## Reading a table of maximum gap near the Fermi level, maximum shift of a host atom and defect formation energy for point defects in crystals that contain antimony

Here we look at 10 point defects in crystals that contain antimony. For each one, the maximum gap near the Fermi level, maximum shift of a host atom and defect formation energy were computed with rev-vdW-DF2, using VASP, and the results are collected in the table.

| crystal | crystal structure | defect | max. gap near the Fermi level (eV) | max. shift of a host atom (Å) | defect formation energy (eV) |
|---|---|---|---|---|---|
| Bi2Sb2Te3S3 | R3m | Bi vacancy (next to 6 S), cell of 29 atoms | 0.2 | 0.9 | 2.572 |
| GeBi2Sb2Te7 | P3m1 | Sb-on-Bi antisite (site 1 of 2), cell of 36 atoms | 0.2 | 0.1 | 0.229 |
| Bi2Sb2Te5Se | Pm | Bi-on-Sb antisite (next to 1 Se and 5 Te), cell of 30 atoms | 0.2 | 0.1 | -0.239 |
| GeSb2Se4 | R3m | Ge vacancy, cell of 27 atoms | 0.3 | 0.2 | 1.437 |
| GeSb2S4 | R3m | Ge-on-Sb antisite (site 2 of 2), cell of 28 atoms | 0.3 | 0.1 | -0.116 |
| GeBiSbSe4 | R3m | Se-on-Sb antisite, cell of 28 atoms | 0.3 | 0.2 | 1.382 |
| SnBiSbSe4 | R3m | Bi vacancy, cell of 27 atoms | 0.3 | 0.2 | 2.305 |
| ScGe2SbTe5 | P3m1 | Sb-on-Sc antisite, cell of 36 atoms | 0.5 | 0.2 | 2.726 |
| Sb4Se3S3 | P2_1/m | Sb vacancy (next to 3 S and 3 Se), cell of 39 atoms | 0.9 | 0.5 | 2.805 |
| SbSI | Pnma | S vacancy, cell of 23 atoms | 1.4 | 0.5 | 1.584 |

The highest defect formation energy belongs to the Sb vacancy in Sb4Se3S3 (2.805 eV), the lowest to the Bi-on-Sb antisite in Bi2Sb2Te5Se (-0.239 eV). Sort the rows by maximum shift of a host atom and the defect formation energy mostly climbs along with it, so a larger maximum shift of a host atom usually means a higher defect formation energy. The trend breaks for the S vacancy in SbSI and the Sb-on-Sc antisite in ScGe2SbTe5: the S vacancy in SbSI has a larger maximum shift of a host atom (0.5 Å, against 0.2 Å for the Sb-on-Sc antisite in ScGe2SbTe5), but the defect formation energy of the S vacancy in SbSI is lower, at 1.584 eV against 2.726 eV. These are neutral defects. Their energies are for exchanging atoms with the pure elements.